Formation energy and density in crystals that contain arsenic

This table covers 13 crystals that contain arsenic. It gives their formation energy and density, calculated with r2SCAN. The program was VASP 6.6.1. Unlike the other columns, the mean atomic mass follows from the formula.

```
crystal              formation energy (eV/atom)  density (g/cm³)  mean atomic mass (u)
Al5As3P2 (Imm2)                         −0.6738             3.20                 42.16
Al3Ga2As3P2 (R3m)                       −0.5877             3.86                 50.71
Al3CuAs2Se2 (P-4m2)                     −0.6858             4.22                 56.53
Mg6Sb3As (R-3m)                         −0.4331             3.55                 58.60
Al2GaInSbAsP2 (Cm)                      −0.3945             4.25                 62.14
Al4GaSb2As3 (I-4m2)                     −0.4428             4.24                 64.59
Ga3In2As4N (R3m)                        −0.2957             5.60                 75.25
Al2Ga5Sb3As4 (R3m)                      −0.3461             4.97                 76.25
Cu6Sb3As (R-3m)                          0.2149             6.85                 82.15
AlGa5Sb4As2 (Cm)                        −0.2920             5.22                 84.37
In3As2P (C222_1)                        −0.3830             5.28                 87.55
GaIn2SbAs2 (Cm)                         −0.3215             5.53                 95.16
TaNbSbAs (Cm)                           −0.3960            10.12                117.63
```

TaNbSbAs has the highest density in the table, 10.12 g/cm³. Al5As3P2 has the lowest density, 3.20 g/cm³. The mean atomic mass and the density tend to rise together. A higher mean atomic mass usually comes with a higher density. Not every pair fits. For AlGa5Sb4As2 the mean atomic mass is 84.37 u and the density is 5.22 g/cm³. For Ga3In2As4N they are 75.25 u and 5.60 g/cm³. The density of AlGa5Sb4As2 is lower, although its mean atomic mass is higher. AlGa5Sb4As2 has heavier atoms than Ga3In2As4N. Still, AlGa5Sb4As2 is the less dense crystal. Its atoms take up more room: 26.837 Å³ against 22.313 Å³. That explains the result fully. In3As2P and Cu6Sb3As form a further exception. With 87.55 u, In3As2P has a higher mean atomic mass than Cu6Sb3As with 82.15 u. But the density of In3As2P is lower: 5.28 g/cm³ for In3As2P, 6.85 g/cm³ for Cu6Sb3As. The atoms of In3As2P are heavier on average, yet In3As2P is less dense than Cu6Sb3As. The reason is volume. The volume per atom is 27.535 Å³ for In3As2P and 19.925 Å³ for Cu6Sb3As. Density is mean atomic mass over volume per atom, so the larger volume decides it. For the 7 crystals that contain aluminium, the density averages 4.28 g/cm³. The remaining crystals average 6.15 g/cm³.